Computed density and mean nearest-neighbour distance for a set of crystals that contain oxygen

For 12 crystals that contain oxygen, the density and mean nearest-neighbour distance were calculated with HISS, using the unnamed plane-wave code. The results are gathered in the table below. The column with the mean atomic mass is not calculated. Its values follow from the formula of each crystal.

\begin{tabular}{lrrrr}
\hline
crystal & structure & density (g/cm³) & mean atomic mass (u) & mean nearest-neighbour distance (Å) \\
\hline
BaPbO3 & R3m & 8.577 & 78.5 & 2.293 \\
Ba3TiTa2O9 & P-3m1 & 8.086 & 64.4 & 2.173 \\
Ba2HfTiO6 & P4/mmm & 7.359 & 59.7 & 2.161 \\
BaTiO3 & cubic perovskite & 6.222 & 46.6 & 2.146 \\
MgO & rock salt & 3.647 & 20.2 & 2.094 \\
HfO2 & P4\_2/nmc & 10.656 & 70.2 & 2.066 \\
BaTiO3 & P4mm & 6.093 & 46.6 & 2.066 \\
SnO2 & rutile & 7.092 & 50.2 & 2.041 \\
BaTiO3 & R3m & 6.076 & 46.6 & 2.035 \\
BaCaTi2O6 & Pmm2 & 5.105 & 36.9 & 2.013 \\
Ba2CaTi4PbO12 & Fmm2 & 6.131 & 45.3 & 2.006 \\
BaTi2PbO6 & Pmm2 & 7.116 & 53.6 & 2.006 \\
\hline
\end{tabular}

Crystals with a higher mean atomic mass tend to have a higher density as well. The tendency is not without exceptions. Compare BaTiO3 (R3m) with Ba2CaTi4PbO12: the mean atomic mass of BaTiO3 (R3m), 46.6 u, is higher than the 45.3 u of Ba2CaTi4PbO12, and yet the density of BaTiO3 (R3m), 6.076 g/cm³, is lower than that of Ba2CaTi4PbO12, 6.131 g/cm³. Density is the mean atomic mass divided by the volume per atom. With the mass in u and the volume in Å³, multiplying this ratio by 1.6605 gives the density in g/cm³.